**Computed electron affinity, minimum direct gap and ionisation energy of films with (110) faces**

The calculations covered 15 films with (110) faces. They were done in GPAW 26.7.0 with PBE+D3. The table records the electron affinity, minimum direct gap and ionisation energy for each. We did not relax the structures here. That had been done earlier with PBEsol.

```json
[
  {"crystal": "LiCl(110)", "crystal structure": "rock salt", "film": "5.4 Å", "electron affinity (eV)": 1.38, "minimum direct gap (eV)": 4.61, "ionisation energy (eV)": 5.9},
  {"crystal": "SnC(110)", "crystal structure": "zinc blende", "film": "3.6 Å, H-capped", "electron affinity (eV)": 2.03, "minimum direct gap (eV)": 3.35, "ionisation energy (eV)": 5.0},
  {"crystal": "Si2N2O(110)", "crystal structure": "Cmc2_1", "film": "9.4 Å", "electron affinity (eV)": 3.01, "minimum direct gap (eV)": 3.88, "ionisation energy (eV)": 6.7},
  {"crystal": "Zn3TeSe2(110)", "crystal structure": "–", "film": "12 Å, Te at the surface", "electron affinity (eV)": 3.52, "minimum direct gap (eV)": 1.50, "ionisation energy (eV)": 5.0},
  {"crystal": "MgCdSe2(110)", "crystal structure": "I-42d", "film": "4.2 Å", "electron affinity (eV)": 3.59, "minimum direct gap (eV)": 2.45, "ionisation energy (eV)": 6.0},
  {"crystal": "CdTe(110)", "crystal structure": "zinc blende", "film": "9.2 Å", "electron affinity (eV)": 3.77, "minimum direct gap (eV)": 1.48, "ionisation energy (eV)": 5.3},
  {"crystal": "InAs(110)", "crystal structure": "zinc blende", "film": "10.7 Å", "electron affinity (eV)": 4.17, "minimum direct gap (eV)": 0.67, "ionisation energy (eV)": 4.8},
  {"crystal": "MgSiAs2(110)", "crystal structure": "I-42d", "film": "12.6 Å", "electron affinity (eV)": 4.26, "minimum direct gap (eV)": 0.99, "ionisation energy (eV)": 5.2},
  {"crystal": "Ga2AsP(110)", "crystal structure": "I-42d", "film": "9.8 Å", "electron affinity (eV)": 4.28, "minimum direct gap (eV)": 1.19, "ionisation energy (eV)": 5.1},
  {"crystal": "InCuSe2(110)", "crystal structure": "I-42d", "film": "8.2 Å", "electron affinity (eV)": 4.32, "minimum direct gap (eV)": 0.68, "ionisation energy (eV)": 5.0},
  {"crystal": "ZnSnP2(110)", "crystal structure": "I-42d", "film": "7.9 Å", "electron affinity (eV)": 4.47, "minimum direct gap (eV)": 1.14, "ionisation energy (eV)": 5.2},
  {"crystal": "AlAs(110)", "crystal structure": "zinc blende", "film": "14.1 Å", "electron affinity (eV)": 4.51, "minimum direct gap (eV)": 1.38, "ionisation energy (eV)": 5.3},
  {"crystal": "Cd2SeS(110)", "crystal structure": "P4/mmm", "film": "5.5 Å", "electron affinity (eV)": 4.56, "minimum direct gap (eV)": 1.67, "ionisation energy (eV)": 5.3},
  {"crystal": "HgS(110)", "crystal structure": "zinc blende", "film": "18.7 Å", "electron affinity (eV)": 5.21, "minimum direct gap (eV)": 0.28, "ionisation energy (eV)": 5.5},
  {"crystal": "CdO(110)", "crystal structure": "zinc blende", "film": "10.8 Å", "electron affinity (eV)": 5.26, "minimum direct gap (eV)": 0.45, "ionisation energy (eV)": 5.7}
]
```

CdO(110) had the largest electron affinity in the table, 5.26 eV. LiCl(110) had the smallest, 1.38 eV. Electron affinity and minimum direct gap tended to move in opposite directions. A larger electron affinity usually came with a smaller minimum direct gap. Compare Cd2SeS(110) with InAs(110). The electron affinity of Cd2SeS(110) was 4.56 eV, that of InAs(110) was 4.17 eV. The minimum direct gap came to 1.67 eV and 0.67 eV. So the minimum direct gap of Cd2SeS(110) was larger, against the tendency. The same happened with AlAs(110) and MgSiAs2(110). AlAs(110) had a larger electron affinity (4.51 eV for AlAs(110), 4.26 eV for MgSiAs2(110)). But its minimum direct gap was larger, at 1.38 eV compared with 0.99 eV.